How crystals that contain hafnium differ in minimum direct gaps

None of the values below were measured. The minimum direct gaps of these 11 crystals that contain hafnium were calculated with LAK in VASP. Structural relaxation was done beforehand, with PBEsol. Unlike the other columns, the mean atomic mass needs no calculation, since the formula alone fixes it.

<table>
<tr><th>crystal</th><th>structure</th><th>minimum direct gap (eV)</th><th>mean atomic mass (u)</th></tr>
<tr><td>ZrHfSi2O8</td><td>I-4</td><td>5.200</td><td>37.8</td></tr>
<tr><td>HfSiGe2O8</td><td>P2/m</td><td>2.830</td><td>40.0</td></tr>
<tr><td>ZrHfTi2O8</td><td>P-4m2</td><td>3.094</td><td>41.1</td></tr>
<tr><td>Sr2HfTiO6</td><td>Pmm2</td><td>3.445</td><td>49.8</td></tr>
<tr><td>Hf3Si3N8</td><td>R3</td><td>3.499</td><td>52.3</td></tr>
<tr><td>HfSn3O8</td><td>Pmmm</td><td>2.689</td><td>55.2</td></tr>
<tr><td>HfSnO4</td><td>R-3m</td><td>3.715</td><td>60.2</td></tr>
<tr><td>Hf3Ge3N8</td><td>R-3m</td><td>0.257</td><td>61.8</td></tr>
<tr><td>ZrHf3O8</td><td>Pmm2</td><td>5.228</td><td>62.9</td></tr>
<tr><td>Ba3ZrHfO7</td><td>I4mm</td><td>4.106</td><td>66.1</td></tr>
<tr><td>HfTi2Pb3O9</td><td>Cmmm</td><td>2.747</td><td>69.3</td></tr>
</table>

ZrHf3O8 tops the list for minimum direct gap with 5.228 eV, while Hf3Ge3N8 comes last with 0.257 eV. In this table, minimum direct gap and mean atomic mass show no clear relation to each other. With a minimum direct gap of 5.200 eV against 5.228 eV, ZrHfSi2O8 and ZrHf3O8 are close in that respect. Their mean atomic masses are not, at 37.8 u and 62.9 u.